Recorded below are the minimum direct gap, effective electron mass and energy above the bulk of 8 sheets that contain indium. Every value was calculated with r2SCAN+D3(BJ) using the unnamed code.

\begin{tabular}{lrrrr}
\hline
crystal & form & minimum direct gap (eV) & electron mass (mₑ) & energy above the bulk (J/m²) \\
\hline
InSbS & single layer & 2.2 & 0.268 & 0.307 \\
GaInS2 & 2 layers & 1.9 & 0.224 & 0.278 \\
GaIn3Se3S & 2 layers & 1.6 & 0.183 & 0.267 \\
Ga3In3TeSe5 & 2 layers & 1.6 & 0.179 & 0.273 \\
InS & 3 layers & 1.5 & 0.218 & 0.276 \\
In2SeS & 4 layers & 1.3 & 0.187 & 0.267 \\
In2Se3 & 2 layers & 1.3 & 0.185 & 0.184 \\
InTe & 3 layers & 1.2 & 0.313 & 0.237 \\
\hline
\end{tabular}

The largest minimum direct gap belongs to InSbS (2.2 eV) and the smallest to InTe (1.2 eV). Sorting the table by energy above the bulk shows the minimum direct gap increasing for the most part. A departure from this is found for InS and GaIn3Se3S. Although the energy above the bulk of InS is higher (0.276 J/m² versus 0.267 J/m²), its minimum direct gap is smaller (1.5 eV versus 1.6 eV). Dividing the table by whether the crystals contain sulfur gives a mean minimum direct gap of 1.7 eV for the 5 that do and 1.4 eV for those that do not.